Here are 14 films that contain gallium. The columns show band gap and electron affinity. These are calculated values. The method is rSCAN, and the program is GPAW 26.7.0. Before these calculations, the structures were relaxed. The method for that step was PBEsol.

```
crystal           crystal structure                     film  band gap (eV)  electron affinity (eV)
GaInS3(010)                      Cc                   10.0 Å            0.8                   5.042
GaAlP2(100)                  Pmn2_1                    5.8 Å            1.4                   4.586
GaInN2(010)                       –  12 Å, In at the surface            0.8                   4.518
GaInCu2O4(10-10)              P-3m1                   13.6 Å            0.6                   4.505
GaP(110)                zinc blende                   15.4 Å            1.4                   4.280
GaInP2(11-20)                   R3m                    8.0 Å            1.6                   4.041
GaCuSe2(110)                  I-42d                    7.9 Å            1.4                   3.986
GaAs(10-10)                wurtzite                   13.8 Å            1.2                   3.966
Ga2O3(0001)                    R-3c                    6.7 Å            3.8                   3.859
Ga4Sb2AsP(010)                   Cm                    4.1 Å            1.6                   3.781
AlGa2AsP2(11-20)               P3m1                    3.9 Å            2.2                   3.761
AlGa3SbAs3(010)                  Cm                    4.1 Å            1.8                   3.712
AlGaO3(100)                    C2/m                   11.7 Å            3.9                   3.374
Sc2GaInO6(10-10)              P-3m1                   11.7 Å            2.5                   3.188
```

Among these crystals, AlGaO3(100) has the largest band gap. GaInCu2O4(10-10) has the smallest one. A larger band gap mostly goes with a smaller electron affinity. The link is not strict. Not every pair fits. Ga2O3(0001) has the larger band gap, 3.8 eV compared with 1.8 eV for AlGa3SbAs3(010). Its electron affinity, 3.859 eV, is larger than the 3.712 eV of AlGa3SbAs3(010). Split the table into two groups. The 4 crystals that contain oxygen have a mean band gap of 2.7 eV. The rest average 1.4 eV.